# Table of band gaps: crystals of space group P-3m1

Calculated with vdW-DF-C09 in SIESTA, the band gaps of 10 crystals of space group P-3m1 are collected in the table below. The geometries used here were relaxed with PBEsol in an earlier step. Unlike the other columns, the mean atomic mass follows directly from the formula.

| crystal | mean atomic mass (u) | band gap (eV) |
|---|---|---|
| AlGaCu2O4 | 35.97 | 1.408 |
| SrMg2As2 | 57.21 | 1.399 |
| Si2Ge | 42.93 | 0.366 |
| Si3Ge | 39.22 | 0.359 |
| SrCd2As2 | 92.46 | 0.239 |
| GaIn2Sb3 | 110.77 | 0.000 |
| AlIn2Sb3 | 103.65 | 0.000 |
| CuAu5Sn6 | 146.72 | 0.000 |
| Co3Ni2Ir | 81.07 | 0.000 |
| Si3Sn | 50.74 | 0.000 |

In most pairs, the crystal with the larger band gap has the lower mean atomic mass. SrCd2As2 and Si3Sn run against this tendency: SrCd2As2 has the larger band gap (0.239 eV against 0.000 eV), yet its mean atomic mass is higher, 92.46 u against 50.74 u. Likewise, the band gap of SrMg2As2 is larger than that of Si3Ge, 1.399 eV against 0.359 eV, yet the mean atomic mass of SrMg2As2 is higher, 57.21 u against 39.22 u.